I computed the distance to the site's neighbours, change in volume per atom and substitution energy of 19 germanium-doped crystals that contain silicon at the MACE-MPA-0 level with MACE, and the table below summarizes the values.

```
crystal      crystal structure                      defect  mean distance to neighbours (Å)  change in volume (%)  substitution energy (eV)
ThSiS                   I4/mmm  Ge-doped, cell of 30 atoms                             2.94                 0.356                    −0.210
MgAl2InSi2              Pmn2_1  Ge-doped, cell of 24 atoms                             2.86                 0.790                    −0.175
NbSi2                   I4/mmm  Ge-doped, cell of 27 atoms                             2.72                 0.757                     0.310
W3MoSi8                   P2/m  Ge-doped, cell of 24 atoms                             2.65                 0.739                     0.723
Co3RhSi4                    R3  Ge-doped, cell of 32 atoms                             2.63                 0.778                     0.808
Co3RuSi4                    R3  Ge-doped, cell of 32 atoms                             2.63                 0.800                     0.791
PdPtSi2                   P4mm  Ge-doped, cell of 32 atoms                             2.58                 0.774                     0.355
La2AuPt3Si4                 C2  Ge-doped, cell of 30 atoms                             2.55                 0.541                     0.304
SmMn2Si2                I4/mmm  Ge-doped, cell of 25 atoms                             2.48                 0.787                     0.344
ZnSiAs2                  I-42d  Ge-doped, cell of 32 atoms                             2.47                 0.523                     0.137
TiFe4Si3                P4/mmm  Ge-doped, cell of 32 atoms                             2.41                 0.900                     1.201
ZnSiN2                    P3m1  Ge-doped, cell of 36 atoms                             2.27                 5.982                     3.697
Si5SnC6                     Cm  Ge-doped, cell of 36 atoms                             2.02                 0.843                     1.124
Si4SnC5                     Cm  Ge-doped, cell of 30 atoms                             2.00                 0.993                     1.214
Al2Ga2SiO8                  Cm  Ge-doped, cell of 26 atoms                             1.97                 1.608                     4.360
Hf3Si3N8                    C2  Ge-doped, cell of 28 atoms                             1.96                 1.519                     1.677
Zn2SiSnO6               P2_1/c  Ge-doped, cell of 40 atoms                             1.91                 1.502                     2.763
SiCO4                   C222_1  Ge-doped, cell of 24 atoms                             1.77                 2.134                     3.576
SiO2                    P3_121  Ge-doped, cell of 27 atoms                             1.75                 0.630                     3.676
```

Ge-doped ZnSiN2 has the largest change in volume per atom in the table, at 5.982 %, while the smallest change in volume per atom, 0.356 %, belongs to Ge-doped ThSiS. The change in volume per atom and the substitution energy mostly rise together in this table: a larger change in volume per atom usually goes with a higher substitution energy. This does not hold for Ge-doped Co3RuSi4 and Ge-doped SiO2. Although the change in volume per atom of Ge-doped Co3RuSi4 is larger (0.800 % compared with 0.630 %), its substitution energy of 0.791 eV is lower than the 3.676 eV of Ge-doped SiO2. Separating the 3 crystals that contain zinc from the rest gives mean changes in volume per atom of 2.669 % and 0.934 %, respectively. I treat all defects as neutral, and the reference for exchanged atoms is the pure elements.